### How films that contain oxygen compare in band gap and electron affinity

For 7 films that contain oxygen, the band gap and electron affinity were calculated with PBEsol+D3(BJ) in VASP, and the table gathers the results. Before these calculations, the crystal structures were relaxed with PBE.

```
crystal        crystal structure                    film  band gap (eV)  electron affinity (eV)
Na6PbO5(100)                I4mm                  11.7 Å            0.2                    3.48
ZnCdO2(11-20)               P3m1                   3.4 Å            1.5                    4.45
ZnSnO3(0001)                 R-3                  19.1 Å            1.5                    5.37
SrSnO3(001)                 Pnma                   5.8 Å            1.9                    3.34
MgO(110)               rock salt                  13.5 Å            2.1                    2.62
AlInO3(100)                 C2/m                  12.8 Å            2.3                    4.41
SiO2(100)                      –  13 Å, O at the surface            4.5                    4.04
```

The largest band gap in the table belongs to SiO2(100), at 4.5 eV, and the smallest band gap to Na6PbO5(100), at 0.2 eV. No clear link between electron affinity and band gap emerges from these rows.